Calculated minimum direct gaps for crystals that contain magnesium

This file holds minimum direct gaps for 7 crystals that contain magnesium. The values come from PW91 calculations run in GPAW. The crystal structures were relaxed with PBEsol before these calculations. Note on mean atomic mass: it is derived from the formula alone.

| crystal | structure | minimum direct gap (eV) | mean atomic mass (u) |
|---|---|---|---|
| Lu2MgS4 | spinel | 1.84 | 71.8 |
| Mg3TeSe2 | P3m1 | 1.57 | 59.7 |
| MgSn3O4 | Pm | 1.17 | 55.6 |
| Mg2SeS | P3m1 | 2.75 | 39.9 |
| MgZr2O5 | Cmcm | 4.31 | 35.8 |
| NaMgF3 | cubic perovskite | 6.60 | 20.9 |
| MgF2 | P4_2/mnm | 7.15 | 20.8 |

Among these crystals, the minimum direct gap of MgF2 is largest, at 7.15 eV. The minimum direct gap of MgSn3O4 is smallest, at 1.17 eV. Crystals with a larger minimum direct gap mostly have a lower mean atomic mass. There are exceptions. Compare Lu2MgS4 and MgSn3O4. Lu2MgS4 has the larger minimum direct gap, 1.84 eV against 1.17 eV. But its mean atomic mass is higher, 71.8 u against 55.6 u.